The table below lists the degree of spin polarisation near the Fermi level, density of states near the Fermi level and maximum atomic spin moment of 11 crystals that contain cobalt, all calculated with PBE in VASP.

| crystal | structure | degree of spin polarisation (%) | DOS within 0.2 eV of the Fermi level (states/eV per atom) | max. spin moment of an atom (μB) |
|---|---|---|---|---|
| Co2Cu | P4/mmm | 80 | 1.46 | 1.77 |
| Co2Au3 | R-3m | 74 | 1.13 | 1.86 |
| Co6Pd | C2/m | 74 | 1.13 | 1.76 |
| Co3Ni2Pd2 | R3m | 73 | 1.33 | 1.81 |
| Fe3Co | Cu3Au type | 65 | 1.31 | 2.54 |
| Fe2Co3Ni2 | I4mm | 62 | 0.98 | 2.52 |
| Fe3Co3Ni4 | P4mm | 59 | 0.82 | 2.65 |
| Fe2Co3Cu3 | P-4m2 | 55 | 0.70 | 2.73 |
| NaCoCuS2 | P3m1 | 45 | 0.69 | 1.95 |
| Co3Ru | C2/m | 19 | 1.67 | 1.42 |
| Fe5Co | Cmmm | 13 | 0.90 | 2.48 |

Crystals with a larger maximum atomic spin moment mostly have a lower density of states near the Fermi level, though not in every case. Compare Fe3Co and NaCoCuS2: Fe3Co has a maximum atomic spin moment of 2.54 μB and NaCoCuS2 one of 1.95 μB, so Fe3Co has the larger maximum atomic spin moment. Its density of states near the Fermi level is higher, though: 1.31 states/eV per atom for Fe3Co, 0.69 states/eV per atom for NaCoCuS2. Mean maximum atomic spin moment: 2.58 μB for the 5 crystals that contain iron, 1.76 μB for all others. Fe2Co3Cu3 has the largest maximum atomic spin moment in the table at 2.73 μB, and Co3Ru the smallest at 1.42 μB.